Crystals that contain tantalum: product of resistivity and mean free path, phonon-limited resistivity at 300 K and formation energy

For 9 crystals that contain tantalum, the product of resistivity and mean free path, phonon-limited resistivity at 300 K and formation energy given below were calculated at the PBEsol level using the unnamed code.

<table>
<tr><th>crystal</th><th>resistivity × mean free path (×10⁻¹⁶ Ω m²)</th><th>resistivity from phonons at 300 K (μΩ cm)</th><th>formation energy (eV/atom)</th></tr>
<tr><td>TaRhRu2 (P4/mmm)</td><td>5.8</td><td>10.9</td><td>−0.330</td></tr>
<tr><td>TiTa3N2 (P3m1)</td><td>10.8</td><td>19.3</td><td>−1.097</td></tr>
<tr><td>Ta2RuW (P4/mmm)</td><td>15.9</td><td>12.8</td><td>−0.273</td></tr>
<tr><td>Ta3Mo2 (R-3m)</td><td>8.6</td><td>9.4</td><td>−0.162</td></tr>
<tr><td>TiTaSi4 (F222)</td><td>19.7</td><td>11.5</td><td>−0.629</td></tr>
<tr><td>TaWMo4 (Cmmm)</td><td>8.3</td><td>5.6</td><td>−0.097</td></tr>
<tr><td>Ta2NbCN2 (P-6m2)</td><td>13.8</td><td>19.9</td><td>−1.007</td></tr>
<tr><td>TaMo2CN2 (P3m1)</td><td>13.3</td><td>29.7</td><td>−0.641</td></tr>
<tr><td>Ti2TaC3 (Immm)</td><td>10.7</td><td>14.2</td><td>−0.907</td></tr>
</table>

The formation energy ranges from −1.097 eV/atom for TiTa3N2 to −0.097 eV/atom for TaWMo4. Formation energy and phonon-limited resistivity at 300 K broadly run against each other in this set, with a higher formation energy usually matched by a lower phonon-limited resistivity at 300 K. TaMo2CN2 and TiTa3N2 run against this tendency. The formation energy of TaMo2CN2 is higher (−0.641 eV/atom against −1.097 eV/atom), yet its phonon-limited resistivity at 300 K is higher (29.7 μΩ cm against 19.3 μΩ cm). TiTaSi4 (formation energy −0.629 eV/atom, phonon-limited resistivity at 300 K 11.5 μΩ cm) and TaMo2CN2 (formation energy −0.641 eV/atom, phonon-limited resistivity at 300 K 29.7 μΩ cm) are nearly matched in the first property and distinct in the second. Of the crystals listed, 3 contain nitrogen. Their mean formation energy is −0.915 eV/atom, while that of the others is −0.400 eV/atom.